The table below lists the band gap, ionisation energy and electron affinity of 12 films with (001) faces, all calculated with PBE in GPAW. We did not relax the structures with the same method. They had been relaxed with PBEsol before these calculations.

```
crystal,crystal structure,film,band gap (eV),ionisation energy (eV),electron affinity (eV)
HfO2(001),rutile,6.4 Å,4.2,6.47,2.279
Ta3In3Se4O8(001),–,"8 Å, Se at the surface",0.4,5.84,5.435
MgGeO3(001),C2/c,5.1 Å,2.9,6.36,3.503
Li4NF(001),I4_1/a,9.8 Å,0.9,2.44,1.487
AlHO2(001),Pa-3,9.5 Å,4.3,6.93,2.646
SiGeO4(001),P2_1,7.0 Å,3.0,8.06,5.044
OsSe2(001),–,"9 Å, Se at the surface",0.3,4.74,4.455
BaO(001),rock salt,11.2 Å,2.0,3.05,1.030
SnF2(001),P4_12_12,10.2 Å,2.9,5.19,2.298
SiGeSn(001),C2/m,"5.3 Å, H-capped",1.4,4.81,3.433
ZrO2(001),I4_1/amd,8.0 Å,3.3,5.94,2.624
TiO2(001),I4_1/amd,4.8 Å,1.9,6.13,4.250
```

Among these crystals, OsSe2(001) has the smallest band gap, 0.3 eV, while AlHO2(001) has the largest band gap, 4.3 eV. Most crystals with a larger band gap also show a higher ionisation energy, but this holds as a tendency rather than a rule. Compare BaO(001) with Ta3In3Se4O8(001). Although BaO(001) has a larger band gap (2.0 eV versus 0.4 eV), its ionisation energy is lower (3.05 eV versus 5.84 eV). SnF2(001) and TiO2(001) do not follow the tendency either. With 2.9 eV for SnF2(001) and 1.9 eV for TiO2(001), the band gap is larger for SnF2(001), while the ionisation energy is lower for SnF2(001), at 5.19 eV against 6.13 eV. If we split the table into the 8 crystals that contain oxygen and the rest, the mean band gap comes out at 2.8 eV and 1.4 eV respectively.